Here are 10 hafnium vacancies, each with its defect formation energy, outward shift of the neighbours and maximum shift of a host atom as calculated using MACE-MPA-0 in MACE 0.3.16.

\begin{tabular}{lrrrrr}
\hline
crystal & crystal structure & defect & defect formation energy (eV) & mean outward shift of neighbours (Å) & max. shift of a host atom (Å) \\
\hline
HfO2 & P4\_2/nmc & Hf vacancy, cell of 23 atoms & 16.3 & 0.340 & 0.348 \\
Hf3TiO8 & P-43m & Hf vacancy, cell of 23 atoms & 16.2 & 0.233 & 0.354 \\
Zr2HfTiN2 & Amm2 & Hf vacancy, cell of 23 atoms & 3.0 & 0.111 & 0.181 \\
Hf2GeSnO8 & Cmm2 & Hf vacancy (site 2 of 2), cell of 23 atoms & 16.0 & 0.108 & 0.148 \\
Zr2Hf3N5 & Immm & Hf vacancy (site 1 of 2), cell of 29 atoms & 2.3 & 0.096 & 0.113 \\
ZrHf2CN2 & P3m1 & Hf vacancy (next to 3 C and 3 N), cell of 23 atoms & 4.8 & 0.094 & 0.107 \\
Hf3CN2 & I4/mmm & Hf vacancy (next to 4 C and 2 N), cell of 29 atoms & 5.0 & 0.084 & 0.111 \\
HfN & NiAs type & Hf vacancy, −3\% biaxial strain in the (0001) plane, cell of 35 atoms & 2.8 & 0.072 & 0.079 \\
ZrHf & WC type & Hf vacancy, cell of 35 atoms & 2.3 & 0.008 & 0.061 \\
HfGe2 & Cmcm & Hf vacancy, cell of 29 atoms & 1.0 & -0.079 & 0.155 \\
\hline
\end{tabular}

No crystal in the table has a defect formation energy above that of the Hf vacancy in HfO2, which comes to 16.3 eV, and none falls below that of the Hf vacancy in HfGe2, at 1.0 eV. Where the defect formation energy is higher, the outward shift of the neighbours is usually larger as well. The comparison of the Hf vacancy in Hf3CN2 with the Hf vacancy in Zr2HfTiN2 goes against the trend. With 5.0 eV to 3.0 eV, the Hf vacancy in Hf3CN2 has the higher defect formation energy, but with 0.084 Å to 0.111 Å, its outward shift of the neighbours is the smaller of the two. Among the 3 crystals that contain oxygen, the mean defect formation energy comes to 16.2 eV, whereas the other crystals average 3.0 eV.

All defects considered are neutral. Their energies are given for atoms swapped with the pure elements.